Computed band gap and electron affinity for films that contain nitrogen

What we had here were 14 films that contain nitrogen, and for each of them we calculated the band gap and electron affinity with SCAN, using VASP. The structures we used had already been relaxed with PBEsol, a different method from the one used here.

```
crystal,crystal structure,film,band gap (eV),electron affinity (eV)
GeSnN2(010),Ima2,3.8 Å,1.04,4.140
CdSiN2(11-20),R3m,9.4 Å,0.57,4.576
YN(001),–,"15 Å, Y at the surface",0.52,2.837
AlN(110),rock salt,5.7 Å,1.12,3.677
AlGaIn2N4(11-20),R3m,8.3 Å,0.87,4.498
GaInN2(010),Cm,6.7 Å,1.12,4.588
ScAlN2(110),P4/mmm,6.4 Å,1.68,2.059
GaIn3N4(010),Cm,8.6 Å,0.78,4.848
Si3N4(0001),P6_3/m,4.4 Å,1.52,4.538
Y2ScInN4(110),P4mm,9.5 Å,1.38,2.226
Sc3AlN4(010),P2_1/m,4.6 Å,1.48,2.173
LiMgN(101),–,"12 Å, Li at the surface",1.56,1.772
NbNO(100),I4_1md,7.8 Å,1.80,4.829
Sc2AlGaN4(110),P4/mmm,8.7 Å,0.77,3.128
```

Here band gap did not follow electron affinity in either direction in any clear way. With almost equal electron affinities (4.848 eV for GaIn3N4(010), 4.829 eV for NbNO(100)), the two still differed clearly in band gap, 0.78 eV against 1.80 eV. Of all the crystals, NbNO(100) had the largest band gap, 1.80 eV, and YN(001) had the smallest band gap, 0.52 eV.